Using PBE+D3(BJ) in CP2K, mean nearest-neighbour distance, minimum direct gap and density were calculated for 6 crystals of space group I-42m, and the table gives the results. Only the formula is needed for the mean atomic mass, so this column is not a calculated result.

| crystal | mean nearest-neighbour distance (Å) | minimum direct gap (eV) | mean atomic mass (u) | density (g/cm³) |
|---|---|---|---|---|
| CaCu2SnSe4 | 2.50 | 0.30 | 75.2 | 4.9 |
| Ga4SbAs2P | 2.43 | 0.42 | 72.7 | 5.1 |
| Ga4As3P | 2.41 | 0.66 | 66.8 | 5.0 |
| In2CdSe4 | 2.64 | 0.70 | 94.0 | 5.5 |
| Al4As3P | 2.41 | 1.54 | 45.5 | 3.4 |
| Al2GaInN4 | 1.95 | 1.86 | 36.8 | 5.1 |

With 2.64 Å, In2CdSe4 has the largest mean nearest-neighbour distance in the table, while Al2GaInN4 has the smallest, 1.95 Å. The mean atomic mass and the mean nearest-neighbour distance tend to rise together: a crystal whose mean atomic mass is higher usually has a larger mean nearest-neighbour distance.